Minimum direct gap, electron affinity and ionisation energy in films with (001) faces

Calculations with RPBE, performed in SIESTA, provide the minimum direct gap, electron affinity and ionisation energy of 9 films with (001) faces, which are shown in the table. The atomic positions and cell shapes were optimized in advance with another method, PBE.

```
crystal       crystal structure    film  minimum direct gap (eV)  electron affinity (eV)  ionisation energy (eV)
HfSiO4(001)              I4_1/a  10.5 Å                     4.66                    2.65                    7.19
MoPbO4(001)              I4_1/a  12.3 Å                     2.83                    4.19                    6.98
ScTaO4(001)                P2/c   5.1 Å                     2.98                    3.56                    6.54
ScAlO3(001)                C2/m   6.4 Å                     3.97                    2.13                    6.02
MgTi2O5(001)               Cmcm  10.1 Å                     2.55                    3.54                    5.70
Ag2CO3(001)              P2_1/m   5.0 Å                     1.89                    3.97                    5.55
SrZrO3(001)                Pnma  11.7 Å                     3.73                    1.58                    5.31
CaSe(001)             rock salt  11.9 Å                     2.48                    2.14                    4.62
Sc2AlN3(001)             I4/mmm  19.6 Å                     0.20                    2.50                    2.70
```

The ionisation energy and the minimum direct gap tend to rise together: most crystals with a higher ionisation energy also have a larger minimum direct gap. A case that does not fit is that of MoPbO4(001) and ScAlO3(001). The ionisation energy is 6.98 eV for MoPbO4(001) and 6.02 eV for ScAlO3(001), and the minimum direct gap is 2.83 eV and 3.97 eV, so the crystal with the higher ionisation energy here has the smaller minimum direct gap. The same kind of departure appears when MgTi2O5(001) is compared with SrZrO3(001). At 5.70 eV, the ionisation energy of MgTi2O5(001) is higher than that of SrZrO3(001), which is 5.31 eV, but the minimum direct gap of MgTi2O5(001), at 2.55 eV, is smaller than the value of 3.73 eV for SrZrO3(001). In this set, HfSiO4(001) stands at the top in ionisation energy, with 7.19 eV, and Sc2AlN3(001) at the bottom, with 2.70 eV.